This table collects calculated volume per atom, Debye temperature, density of states near the Fermi level and elastic constant C11 for 9 crystals that contain zinc, obtained with PBEsol in Quantum ESPRESSO 7.5.

```
crystal     structure  volume per atom (Å³)  elastic Debye temperature (K)  DOS within 0.2 eV of the Fermi level (states/eV per atom)  C11 (GPa)
ZnPd           P4/mmm                13.682                            338                                                        0.2     265.62
ZnRh        CsCl type                13.123                            396                                                        0.8     265.13
ZnNiAu2        P4/mmm                14.342                            258                                                        0.3     234.23
ZnAu3      Cu3Au type                16.215                            155                                                        0.3     178.44
LiZn2          P6/mmm                14.164                            340                                                        0.3     138.52
CaZn5          P6/mmm                16.602                            365                                                        0.3     124.58
ZnAlAu   half-Heusler                17.874                            176                                                        0.3     123.28
ZnTe        rock salt                22.553                            220                                                        0.5     120.15
NaZn2          P6/mmm                17.793                            276                                                        0.3      90.44
```

The elastic constant C11 ranges from 90.44 GPa for NaZn2 to 265.62 GPa for ZnPd. As a tendency, volume per atom and elastic constant C11 move in opposite directions across these crystals. Against this tendency, ZnPd combines a larger volume per atom than ZnRh (13.682 Å³ against 13.123 Å³) with an elastic constant C11 that is higher (265.62 GPa against 265.13 GPa). In volume per atom, ZnNiAu2 and LiZn2 are close, at 14.342 Å³ and 14.164 Å³, yet in elastic constant C11 they are well apart, at 234.23 GPa and 138.52 GPa.